Calculations with PBE in VASP 6.6.1 supply the volume per atom, density, maximum atomic spin moment and formation energy of the 10 crystals that contain tin shown below.

```
crystal             volume per atom (Å³)  density (g/cm³)  max. spin moment of an atom (μB)  formation energy (eV/atom)
VSnO4 (I4_1md)                      11.3             5.70                               1.0                       -1.94
SrFeSnAsO6 (R3)                     13.6             5.28                               3.9                       -1.62
Cu2SnO4 (spinel)                    11.8             6.24                               0.6                       -0.83
CuSn3O4 (P4/mmm)                    17.5             5.75                               0.4                       -0.79
BaCoSnS4 (I-4)                      28.0             3.75                               2.2                       -0.75
LaYRu6Sn4 (P6/mmm)                  20.1             9.02                               0.4                       -0.12
FeCu5Sn6 (R-3)                      19.1             7.85                               1.9                        0.01
CoRuSn2 (P2_1)                      16.9             9.75                               0.9                        0.02
Mn2CoCuGeSn (P3m1)                  14.4             8.17                               3.3                        0.02
CoSn3 (P4_2/mnm)                    22.8             7.57                               0.7                        0.14
```

A tendency is apparent: the density is mostly higher in those crystals where the formation energy is higher. An exception is found in CoSn3 and LaYRu6Sn4. The formation energy of CoSn3 is higher (0.14 eV/atom against -0.12 eV/atom), but its density, at 7.57 g/cm³, is lower than that of LaYRu6Sn4, at 9.02 g/cm³. An additional case of this kind is given by BaCoSnS4 and VSnO4, for which the higher formation energy belongs to BaCoSnS4 (-0.75 eV/atom, compared with -1.94 eV/atom for VSnO4), whereas the density of BaCoSnS4 is lower (3.75 g/cm³, compared with 5.70 g/cm³). Of the crystals in the table, CoRuSn2 has the highest density, at 9.75 g/cm³, and BaCoSnS4 the lowest, at 3.75 g/cm³.